We calculate the mean nearest-neighbour distance and formation energy of 11 crystals that contain titanium with RPBE, using the unnamed code, and collect the values in the table below.

```
crystal              mean nearest-neighbour distance (Å)  formation energy (eV/atom)
TiAlRh2 (P4/mmm)                                    2.67                       -0.92
Ti3Co3SiGe2 (P-6)                                   2.44                       -0.62
TiWBC (R3m)                                         2.20                       -0.46
BaSrHfTiO6 (F-43m)                                  2.20                       -3.01
BaHfTiSnO6 (F-43m)                                  2.19                       -2.55
BaCaHfTiO6 (F-43m)                                  2.18                       -2.97
Zr2HfTi2NbN6 (Amm2)                                 2.18                       -1.37
TiWCN (R3m)                                         2.15                       -0.59
TiWCO (R3m)                                         2.11                       -0.99
KTi2TaO6 (P4mm)                                     2.01                       -2.43
ZrTiH2 (Pmmm)                                       1.94                       -0.31
```

TiAlRh2 has the largest mean nearest-neighbour distance in the table, 2.67 Å, and ZrTiH2 has the smallest, 1.94 Å. In this table, the formation energy does not follow the mean nearest-neighbour distance in any clear way. Although TiWBC and BaHfTiSnO6 share almost the same mean nearest-neighbour distance (2.20 Å and 2.19 Å), their formation energy is clearly different, -0.46 eV/atom and -2.55 eV/atom.